Calculated surface energy and mean nearest-neighbour distance of films that contain niobium

The table below lists the surface energy and mean nearest-neighbour distance of 17 films that contain niobium. All values were calculated with MACE-MPA-0+D3(BJ) in MACE 0.3.16.

```
crystal	crystal structure	film	surface energy (J/m²)	mean nearest-neighbour distance (Å)
NbBiO4(010)	P2/c	11.5 Å	0.7	1.9906
NbVO5(010)	Cm	3.7 Å	0.7	1.7731
TaNbP2(010)	Pc	14.1 Å	2.8	2.4584
NbAlFe2(110)	Heusler	6.3 Å	2.7	2.4919
LiNbO2(11-20)	P6_3/mmc	5.7 Å	2.0	2.0069
TaNbO5(010)	P2_1/m	5.7 Å	0.8	1.8884
Li2TaNbO6(11-20)	R-3	10.4 Å	1.2	1.9107
NbN(110)	I4_1md	13.4 Å	3.3	2.1829
YNbO4(001)	P2/c	10.5 Å	1.1	1.9670
NbGaO4(100)	C2/m	17.9 Å	1.4	1.9057
Li2NbSbO6(11-20)	R-3	10.3 Å	1.4	1.9366
LiNbO3(11-20)	R3c	5.2 Å	1.2	1.8775
Nb2O5(100)	C2/m	6.5 Å	0.9	1.8883
LaNbO4(010)	C2/c	11.4 Å	1.2	1.9725
NbP(110)	I4_1md	7.0 Å	2.7	2.4402
NbFeSb(110)	half-Heusler	8.4 Å	2.3	2.4800
MgTaNbO6(100)	P4_2nm	9.5 Å	1.2	1.9345
```

The mean nearest-neighbour distance mostly follows the surface energy. Crystals whose surface energy is higher generally show a larger mean nearest-neighbour distance. There are exceptions, NbGaO4(100) among them. Its surface energy (1.4 J/m²) is higher than that of NbBiO4(010) (0.7 J/m²), while its mean nearest-neighbour distance (1.9057 Å) is smaller than that of NbBiO4(010) (1.9906 Å). The mean nearest-neighbour distance spans a range from 1.7731 Å for NbVO5(010) up to 2.4919 Å for NbAlFe2(110), which mark the smallest and largest values in the set.